**Calculated change in volume per atom and distance to the site's neighbours of point defects in crystals that contain titanium**

Below are the change in volume per atom and distance to the site's neighbours of 9 point defects in crystals that contain titanium. They come from SevenNet-0 calculations in SevenNet.

```
crystal,crystal structure,defect,change in volume (%),mean distance to neighbours (Å)
Ti3GeC2,P6_3/mmc,16.7% Zr,4.2,2.2332
Ti4AlSi3,Pm,16.7% Ga,1.1,2.6301
PbTiO3,Cmm2,"N-doped, +1% biaxial strain in the (110) plane, cell of 30 atoms",0.1,1.9741
Sr3HfTi2O9,Cmmm,"Ni-doped, cell of 30 atoms",-1.2,1.9428
MgTiB4,P6/mmm,2.78% C,-0.4,1.6824
TiMnP2,P-3m1,25% Se,3.5,2.5917
SrTiO3,P4/mmm,"La-doped, +1% biaxial strain in the (001) plane, cell of 30 atoms",-0.2,2.7589
TiNi2O4,spinel,25% Al,-2.1,1.8255
Ti2SnO6,C2,"Sb-doped, cell of 36 atoms",-0.4,1.9124
```

The change in volume per atom is largest for Ti3GeC2 with 16.7% Zr, at 4.2 %, and smallest for TiNi2O4 with 25% Al, at -2.1 %. Crystals with a larger distance to the site's neighbours tend to have a larger change in volume per atom. Compare La-doped SrTiO3 with Ti3GeC2 with 16.7% Zr. The distance to the site's neighbours of La-doped SrTiO3 is larger, at 2.7589 Å against 2.2332 Å. But its change in volume per atom is smaller, at -0.2 % against 4.2 %.